**Comparing crystals that contain fluorine by band gap, density and mean nearest-neighbour distance**

For 9 crystals that contain fluorine, the table gives the band gap, density and mean nearest-neighbour distance as calculated with vdW-DF. The calculations were run in SIESTA. Unlike the other columns, the mean atomic mass needs no calculation, since it is fixed by the formula alone.

| crystal | structure | band gap (eV) | mean atomic mass (u) | density (g/cm³) | mean nearest-neighbour distance (Å) |
|---|---|---|---|---|---|
| BaF2 | fluorite | 6.6 | 58.4 | 4.752 | 2.710 |
| BaF2 | Pnma | 7.0 | 58.4 | 5.152 | 2.675 |
| PbF2 | fluorite | 4.5 | 81.7 | 7.240 | 2.633 |
| Na3Ag2F5 | Immm | 1.3 | 38.0 | 4.188 | 2.411 |
| CaF2 | rutile | 6.7 | 26.0 | 2.608 | 2.274 |
| Cs2PtF6 | Fm-3m | 2.6 | 63.9 | 5.170 | 2.267 |
| Li3Ag2F5 | Immm | 1.5 | 33.2 | 4.318 | 2.145 |
| CaLiAlF6 | P312 | 7.6 | 20.9 | 2.783 | 1.936 |
| CaLiAlF6 | P-31c | 7.6 | 20.9 | 2.780 | 1.935 |

At 2.710 Å, the mean nearest-neighbour distance of BaF2 (fluorite) is the largest in this set, while CaLiAlF6 (P-31c) has the smallest mean nearest-neighbour distance, 1.935 Å. The mean atomic mass mostly follows the mean nearest-neighbour distance, so that a larger mean nearest-neighbour distance tends to come with a higher mean atomic mass.

This does not hold for BaF2 (fluorite) and PbF2. Although BaF2 (fluorite) has the larger mean nearest-neighbour distance of the two (2.710 Å against 2.633 Å), its mean atomic mass is lower, at 58.4 u against 81.7 u. Likewise, Na3Ag2F5 has a larger mean nearest-neighbour distance than Cs2PtF6 (2.411 Å and 2.267 Å), while its mean atomic mass is lower than that of Cs2PtF6 (38.0 u and 63.9 u). For CaF2 the mean nearest-neighbour distance is 2.274 Å, and for Cs2PtF6 it is 2.267 Å, which is almost the same. The mean atomic mass, on the other hand, is 26.0 u for CaF2 and 63.9 u for Cs2PtF6.